Below are 6 crystals of three elements. The formation energy, Young's modulus and elastic constant C11 in the table come from PBEsol+D3(BJ) calculations run in VASP 6.6.1.

```json
[
  {"crystal": "Ga4SbAs3", "structure": "P-43m", "formation energy (eV/atom)": -0.1937, "Young's modulus (GPa)": 102, "C11 (GPa)": 108},
  {"crystal": "In4SbAs3", "structure": "P-43m", "formation energy (eV/atom)": -0.0749, "Young's modulus (GPa)": 61, "C11 (GPa)": 76},
  {"crystal": "CuInS2", "structure": "P-4m2", "formation energy (eV/atom)": -0.5541, "Young's modulus (GPa)": 69, "C11 (GPa)": 130},
  {"crystal": "Al4SbAs3", "structure": "P-43m", "formation energy (eV/atom)": -0.2511, "Young's modulus (GPa)": 93, "C11 (GPa)": 103},
  {"crystal": "InCuSe2", "structure": "P-4m2", "formation energy (eV/atom)": -0.3337, "Young's modulus (GPa)": 59, "C11 (GPa)": 107},
  {"crystal": "ZnBeS2", "structure": "P-4m2", "formation energy (eV/atom)": -0.9903, "Young's modulus (GPa)": 121, "C11 (GPa)": 163}
]
```

The extremes of the elastic constant C11 are ZnBeS2 at 163 GPa and In4SbAs3 at 76 GPa. There is a tendency for the elastic constant C11 to be lower where the formation energy is higher. An exception to this is Ga4SbAs3 compared with Al4SbAs3. Its formation energy is higher (−0.1937 eV/atom against −0.2511 eV/atom), and still its elastic constant C11 (108 GPa) is higher than that of Al4SbAs3 (103 GPa). Of these crystals, 3 contain antimony. Their mean elastic constant C11 is 96 GPa, while the others have a mean of 133 GPa.